Computed outward shift of the neighbours and maximum shift of a host atom of point defects in crystals that contain niobium

Below are the outward shift of the neighbours and maximum shift of a host atom of 15 point defects in crystals that contain niobium. All values were calculated with PBE+D3(BJ) using GPAW.

```json
[
  {"crystal": "NbSeS", "crystal structure": "P-6m2", "defect": "S-on-Se antisite, cell of 24 atoms", "mean outward shift of neighbours (Å)": -0.035, "max. shift of a host atom (Å)": 0.04},
  {"crystal": "NbWS4", "crystal structure": "P-6m2", "defect": "S vacancy (next to 3 Nb), cell of 23 atoms", "mean outward shift of neighbours (Å)": 0.122, "max. shift of a host atom (Å)": 0.27},
  {"crystal": "NbWMo2S8", "crystal structure": "P3m1", "defect": "S vacancy (site 6 of 8), cell of 35 atoms", "mean outward shift of neighbours (Å)": 0.002, "max. shift of a host atom (Å)": 0.08},
  {"crystal": "Nb2SeS3", "crystal structure": "P3m1", "defect": "Nb vacancy (next to 3 S and 3 Se), cell of 23 atoms", "mean outward shift of neighbours (Å)": 0.041, "max. shift of a host atom (Å)": 0.18},
  {"crystal": "NbWSe4", "crystal structure": "Pmmn", "defect": "Nb vacancy, cell of 23 atoms", "mean outward shift of neighbours (Å)": -0.003, "max. shift of a host atom (Å)": 0.06},
  {"crystal": "NbS2Cl2", "crystal structure": "C2/m", "defect": "S-on-Cl antisite, cell of 30 atoms", "mean outward shift of neighbours (Å)": -0.072, "max. shift of a host atom (Å)": 0.15},
  {"crystal": "NbMoS4", "crystal structure": "P-6m2", "defect": "S-on-Nb antisite, cell of 24 atoms", "mean outward shift of neighbours (Å)": 0.044, "max. shift of a host atom (Å)": 0.14},
  {"crystal": "NbSe2", "crystal structure": "P6_3/mmc", "defect": "Se vacancy, cell of 23 atoms", "mean outward shift of neighbours (Å)": 0.186, "max. shift of a host atom (Å)": 0.38},
  {"crystal": "NbSbI4Cl4", "crystal structure": "Imm2", "defect": "I vacancy (1-fold site), cell of 29 atoms", "mean outward shift of neighbours (Å)": 0.304, "max. shift of a host atom (Å)": 0.74},
  {"crystal": "HfNbS4", "crystal structure": "P-3m1", "defect": "S vacancy (next to 3 Hf), cell of 23 atoms", "mean outward shift of neighbours (Å)": 0.003, "max. shift of a host atom (Å)": 0.03},
  {"crystal": "NbMoSe3S", "crystal structure": "P3m1", "defect": "Se vacancy (site 1 of 3), cell of 23 atoms", "mean outward shift of neighbours (Å)": 0.143, "max. shift of a host atom (Å)": 0.24},
  {"crystal": "Ta3NbSe8", "crystal structure": "P-6m2", "defect": "Ta vacancy (site 2 of 2), cell of 35 atoms", "mean outward shift of neighbours (Å)": -0.053, "max. shift of a host atom (Å)": 0.09},
  {"crystal": "NbS2", "crystal structure": "P6_3/mmc", "defect": "S vacancy, cell of 23 atoms", "mean outward shift of neighbours (Å)": 0.153, "max. shift of a host atom (Å)": 0.36},
  {"crystal": "TaNbW2Se8", "crystal structure": "P-6m2", "defect": "Se vacancy (site 4 of 4), cell of 35 atoms", "mean outward shift of neighbours (Å)": 0.058, "max. shift of a host atom (Å)": 0.06},
  {"crystal": "NbMoSe4", "crystal structure": "P-6m2", "defect": "Nb-on-Mo antisite, cell of 24 atoms", "mean outward shift of neighbours (Å)": 0.030, "max. shift of a host atom (Å)": 0.03}
]
```

In most cases, the crystals whose outward shift of the neighbours is larger also have a larger maximum shift of a host atom. Compared with the S-on-Cl antisite in NbS2Cl2, the Nb-on-Mo antisite in NbMoSe4 has the larger outward shift of the neighbours (0.030 Å against -0.072 Å), yet its maximum shift of a host atom, at 0.03 Å against 0.15 Å, is smaller. Of all entries, the I vacancy in NbSbI4Cl4 has the largest outward shift of the neighbours, at 0.304 Å, and the S-on-Cl antisite in NbS2Cl2 the smallest, at -0.072 Å.